Using GPAW 26.7.0 with PBEsol, we obtained the electron affinity, ionisation energy, surface energy and band gap of 10 films that contain lutetium, listed in the table below.

| crystal | crystal structure | film | electron affinity (eV) | ionisation energy (eV) | surface energy (J/m²) | band gap (eV) |
|---|---|---|---|---|---|---|
| LuNiSb(110) | half-Heusler | 4.4 Å | 3.4 | 3.6 | 1.44 | 0.2 |
| LuZnCuAs2(11-20) | P3m1 | 6.0 Å | 4.1 | 4.3 | 1.02 | 0.2 |
| LaLuCO(11-20) | R3m | 7.1 Å | 2.0 | 2.7 | 1.35 | 0.7 |
| CsLuS2(11-20) | R-3m | 5.9 Å | 2.1 | 3.9 | 0.66 | 1.8 |
| LuCuIN(11-20) | P3m1 | 3.7 Å | 2.5 | 4.3 | 0.64 | 1.8 |
| La2LuYO6(11-20) | P3m1 | 7.5 Å | 1.3 | 4.2 | 1.13 | 2.9 |
| LaLuO3(001) | Pnma | 8.7 Å | 1.9 | 5.2 | 1.15 | 3.3 |
| Lu2O3(0001) | P-3m1 | 17.2 Å | 2.9 | 6.5 | 0.88 | 3.6 |
| LuNbO4(110) | I4_1/amd | 5.0 Å | 3.7 | 7.4 | 0.85 | 3.7 |
| LuPO4(110) | I4_1/amd | 7.2 Å | 2.9 | 7.5 | 0.99 | 4.6 |

The ionisation energy and the band gap tend to move together. Where the ionisation energy is higher, the band gap is mostly larger too. An exception appears between LuZnCuAs2(11-20) (ionisation energy 4.3 eV, band gap 0.2 eV) and CsLuS2(11-20) (ionisation energy 3.9 eV, band gap 1.8 eV). The ionisation energy is higher for LuZnCuAs2(11-20), but its band gap is smaller. Crystals that contain oxygen (6 in the table) reach a mean band gap of 3.1 eV, compared with 1.0 eV for the rest.